Listed below are 12 point defects in crystals that contain tungsten together with their density of states near the Fermi level and defect formation energy. All values were obtained from r2SCAN calculations performed in VASP 6.6.1.

\begin{tabular}{lrrrr}
\hline
crystal & crystal structure & defect & DOS within 0.4 eV of the Fermi level (states/eV per atom) & defect formation energy (eV) \\
\hline
W3MoSi8 & C2/m & W vacancy (site 1 of 2), cell of 35 atoms & 0.09 & 3.25 \\
HfTi2WO8 & Pmm2 & O vacancy (next to 1 Hf and 2 Ti), cell of 23 atoms & 0.17 & 6.06 \\
YWO4 & Cmmm & O vacancy (3-fold site), cell of 23 atoms & 0.24 & 6.13 \\
W4Si7Ge & Amm2 & Si vacancy (site 4 of 5), cell of 23 atoms & 0.32 & 2.65 \\
TaWC & P3m1 & W vacancy, cell of 26 atoms & 0.34 & 2.98 \\
Ta2WMoP4 & Amm2 & Ta vacancy (site 1 of 2), cell of 23 atoms & 0.35 & 3.44 \\
W2MoSi4Ge2 & Fmm2 & Ge vacancy, cell of 26 atoms & 0.36 & 1.63 \\
HfWCN & P3m1 & C-on-N antisite, cell of 36 atoms & 0.38 & 1.99 \\
WN & WC type & W vacancy, cell of 35 atoms & 0.41 & -3.39 \\
W7Mo & C2/m & Mo vacancy, cell of 31 atoms & 0.45 & 3.49 \\
Nb2W3 & I4/mmm & W-on-Nb antisite, cell of 25 atoms & 0.49 & -0.17 \\
V3Al2WC2 & P3m1 & W-on-Al antisite (next to 6 Al and 6 V), cell of 32 atoms & 0.56 & 1.47 \\
\hline
\end{tabular}

- Crystals with a higher defect formation energy tend to have a lower density of states near the Fermi level, although the relation is not strict.
- The Mo vacancy in W7Mo and the Si vacancy in W4Si7Ge run against the tendency: with a defect formation energy of 3.49 eV against 2.65 eV, the Mo vacancy in W7Mo has the higher defect formation energy, whereas its density of states near the Fermi level, 0.45 states/eV per atom against 0.32 states/eV per atom, is higher.
- Averaged over the 3 crystals that contain silicon, the density of states near the Fermi level is 0.26 states/eV per atom, while the remaining crystals average 0.38 states/eV per atom.

Defect energies are given for neutral defects, with atoms exchanged with the pure elements.